Each row gives the calculated shear modulus, Poisson's ratio, longitudinal speed of sound and Debye temperature for one of 13 crystals that contain hafnium. The calculations used PET-OMat-S, run in UPET.

| crystal | structure | shear modulus (GPa) | Poisson's ratio | longitudinal speed of sound (km/s) | elastic Debye temperature (K) |
|---|---|---|---|---|---|
| Hf2TiMoC4 | C2/m | 180.4 | 0.219 | 7.06 | 620.92 |
| HfTi3C4 | C2/m | 155.5 | 0.235 | 7.95 | 698.19 |
| Hf3Ti5N8 | P2/m | 146.2 | 0.258 | 7.14 | 616.57 |
| Hf2W3N5 | P-6m2 | 144.6 | 0.296 | 5.79 | 467.17 |
| Zr2HfVN4 | Pmm2 | 119.1 | 0.282 | 6.77 | 550.84 |
| HfV2WSi4 | Pm | 91.7 | 0.279 | 6.03 | 453.58 |
| HfTiNi2Sn2 | Pmn2_1 | 71.2 | 0.259 | 4.98 | 357.33 |
| HfNiSi4 | R-3m | 64.4 | 0.291 | 5.95 | 428.73 |
| Hf3TiMo8 | P-4m2 | 59.7 | 0.362 | 5.13 | 306.17 |
| Hf2Ni3S2 | R-3m | 51.3 | 0.332 | 4.61 | 314.59 |
| Hf7V | P-6m2 | 47.5 | 0.305 | 3.67 | 232.83 |
| ZrHf | R-3m | 33.9 | 0.328 | 3.67 | 218.56 |
| MgHfTlAg | F-43m | 21.0 | 0.372 | 3.17 | 174.51 |

The shear modulus and the Debye temperature broadly increase together across the table. An exception is Hf2TiMoC4. With a higher shear modulus than HfTi3C4 (180.4 GPa and 155.5 GPa), it has the lower Debye temperature (620.92 K and 698.19 K). Averaged over the 3 crystals that contain nitrogen, the shear modulus is 136.6 GPa. The remaining crystals average 77.7 GPa.